A table of minimum direct gaps for crystals that contain calcium

Below you will find 17 crystals that contain calcium. Their minimum direct gaps were calculated with HSE06, and VASP was the program used. As a preparation step, all crystal structures were relaxed with PBE. Keep in mind that the mean atomic mass needs no calculation of this kind, since the formula already fixes it.

```
crystal	minimum direct gap (eV)	mean atomic mass (u)
CaTe (rock salt)	3.6	83.8
CaLi2I4 (P-42m)	5.1	80.2
CaMn2Sb2 (P-3m1)	1.9	78.7
CaY2Se4 (spinel)	3.1	76.3
Ca2TeSe (R-3m)	3.4	71.7
CaMgAsI (Pmm2)	2.1	66.6
CaCdSeS (Pmm2)	2.7	65.9
BaCaHf2O6 (P4mm)	5.4	63.0
CaAgP (P-62m)	0.2	59.6
CaTa2O6 (Fm-3m)	3.5	55.3
Ba3CaNb2O9 (P-3m1)	4.3	52.1
Ca3GeS (Pm-3m)	0.4	45.0
BaCaTi2O6 (Fm-3m)	3.2	36.9
BaCaTi2O6 (Pmm2)	4.2	36.9
Ca2NCl (P-3m1)	3.4	32.4
Ca6GaN5 (P6_3/mcm)	1.8	31.7
CaMg2N2 (P-3m1)	3.1	23.3
```

Looking down the column, BaCaHf2O6 has the largest minimum direct gap in the table (5.4 eV), while CaAgP has the smallest (0.2 eV). In this set of crystals, the minimum direct gap does not tell us much about the mean atomic mass. The two show no clear connection. The 4 crystals that contain barium have a mean minimum direct gap of 4.3 eV. For the others, the mean is 2.6 eV.